### Crystals of three elements: shear modulus, bulk modulus, elastic constant C44 and mean nearest-neighbour distance

Here you find calculated shear modulus, bulk modulus, elastic constant C44 and mean nearest-neighbour distance for 12 crystals of three elements. The method is r2SCAN+SOC, and the program is the unnamed code.

| crystal | structure | shear modulus (GPa) | bulk modulus (GPa) | C44 (GPa) | mean nearest-neighbour distance (Å) |
|---|---|---|---|---|---|
| Cs2SnBr6 | Fm-3m | 6 | 11 | 8.05 | 2.910 |
| Cs2SnCl6 | Fm-3m | 6 | 12 | 7.89 | 2.734 |
| Y2InPb5 | I4/mmm | 14 | 55 | 21.81 | 3.382 |
| AlIn2Sb3 | P-3m1 | 18 | 57 | 31.85 | 2.946 |
| Na2CdGe | F-43m | 20 | 36 | 23.49 | 3.009 |
| Sr3BiAs | Pm-3m | 21 | 30 | 13.56 | 3.173 |
| PdMoSi2 | P4/mmm | 25 | 188 | 5.29 | 2.594 |
| PdRuSi2 | P4/mmm | 52 | 210 | 50.15 | 2.556 |
| VRuSb | half-Heusler | 54 | 176 | 50.09 | 2.601 |
| Y2Al5In | I4/mmm | 65 | 77 | 63.39 | 3.042 |
| NbRuSb | half-Heusler | 73 | 181 | 71.83 | 2.668 |
| TaRuSb | half-Heusler | 78 | 191 | 78.84 | 2.664 |

Crystals with a higher elastic constant C44 tend to have a higher shear modulus as well. Not all crystals follow it. Y2InPb5 has a higher elastic constant C44 than PdMoSi2, 21.81 GPa versus 5.29 GPa. Its shear modulus, however, is lower: 14 GPa versus 25 GPa. The elastic constant C44 spans from 5.29 GPa for PdMoSi2 to 78.84 GPa for TaRuSb. Going down a group gives this series: VRuSb 50.09 GPa, NbRuSb 71.83 GPa, TaRuSb 78.84 GPa. The elastic constant C44 grows with every step.